### Overview of films that contain cadmium with calculated ionisation energy, minimum direct gap, mean nearest-neighbour distance and surface energy

The table lists the ionisation energy, minimum direct gap, mean nearest-neighbour distance and surface energy of 8 films that contain cadmium, calculated with PBE in CP2K 2026.2.

```
crystal          crystal structure    film  ionisation energy (eV)  minimum direct gap (eV)  mean nearest-neighbour distance (Å)  surface energy (J/m²)
Cs2CdF4(001)                I4/mmm  22.3 Å                     5.5                      4.4                                2.494                    0.1
ZnCdTe2(11-20)                P3m1   4.5 Å                     5.6                      2.4                                2.659                    0.1
CdSe(110)              zinc blende   4.4 Å                     5.8                      2.0                                2.615                    0.2
ZnCdSeS(11-20)                P3m1   4.1 Å                     6.2                      2.5                                2.366                    0.2
ZnCdTeSe(11-20)                R3m   8.6 Å                     5.5                      1.5                                2.554                    0.2
Cd2SeS(11-20)                  R3m   6.4 Å                     5.8                      1.6                                2.551                    0.3
Cd2As2O7(110)                 C2/m   5.6 Å                     7.5                      2.0                                1.823                    0.5
AlInCdO4(11-20)                R3m   8.4 Å                     5.8                      1.1                                1.989                    0.8
```

Of all entries, Cs2CdF4(001) reaches the largest minimum direct gap (4.4 eV), while AlInCdO4(11-20) shows the smallest (1.1 eV). Crystals with a larger minimum direct gap mostly have a lower surface energy. Cd2As2O7(110) departs from this tendency: its minimum direct gap is larger than that of ZnCdTeSe(11-20) (2.0 eV against 1.5 eV), yet its surface energy is higher (0.5 J/m² against 0.2 J/m²).